Calculated density, band gap and mean nearest-neighbour distance of crystals that contain sulfur

The density, band gap and mean nearest-neighbour distance in this table were calculated for 7 crystals that contain sulfur with rev-vdW-DF2. The calculations were run in VASP.

| crystal | structure | density (g/cm³) | band gap (eV) | mean nearest-neighbour distance (Å) |
|---|---|---|---|---|
| Pt2SeS3 | P-3m1 | 8.283 | 0.000 | 2.424 |
| Mo4Te3Se3SO | Pm | 6.835 | 0.000 | 2.468 |
| Sn4Te2Se3S3 | Pm | 5.569 | 0.000 | 2.716 |
| Pb4SeS3 | P4/mmm | 7.652 | 0.282 | 2.983 |
| MnSb2S4 | C2/m | 4.463 | 0.326 | 2.527 |
| Ge6Sn2Se5S3 | Pm | 5.103 | 0.760 | 2.549 |
| P8Se11S | P1 | 3.964 | 1.449 | 2.297 |

Crystals with a larger band gap mostly have a lower density. Pb4SeS3 goes against this trend. Its band gap is larger than that of Sn4Te2Se3S3, 0.282 eV against 0.000 eV. Yet its density is higher, 7.652 g/cm³ against 5.569 g/cm³.